## Point defects in crystals that contain antimony compared by change in volume per atom and distance to the site's neighbours

This table gives calculated values of the change in volume per atom and distance to the site's neighbours for 12 point defects in crystals that contain antimony, obtained with PBEsol in VASP 6.6.1.

```
crystal      crystal structure                                             defect  change in volume (%)  mean distance to neighbours (Å)
TiCoSb                     R3m      25% Fe, −2% biaxial strain in the (111) plane                  0.75                           2.5027
ZrCoSb            half-Heusler                          S-doped, cell of 24 atoms                 -2.01                           2.5244
Al4GaSb2As3                R3m                         Sn-doped, cell of 30 atoms                 -0.15                           2.6031
Ga6InSb7                  Imm2                                           7.14% Se                 -0.11                           2.6100
AlGa4InSb6                P3m1                         Zn-doped, cell of 36 atoms                 -0.87                           2.6162
Cu4SbAs                   P4mm                         Ge-doped, cell of 24 atoms                 -0.16                           2.6293
Al4Sb3P                     Cm                                           16.7% Te                  0.11                           2.7339
AlGa5Sb6                  P3m1                         Te-doped, cell of 36 atoms                  1.35                           2.7521
LiSbTe2                P-42_1m                         Se-doped, cell of 32 atoms                 -1.26                           2.7824
GaInSb2                    R3m                         Sn-doped, cell of 28 atoms                  1.02                           2.8258
PdSb                 NiAs type                         Bi-doped, cell of 32 atoms                  0.60                           2.8358
Nb3Sb                 P4_2/mmc  8.33% Ti, −1.6% biaxial strain in the (001) plane                 -0.28                           3.0066
```

Of the crystals listed, Nb3Sb with 8.33% Ti has the largest distance to the site's neighbours, 3.0066 Å, and TiCoSb with 25% Fe has the smallest, 2.5027 Å. In this set of crystals, distance to the site's neighbours and change in volume per atom appear to be unrelated.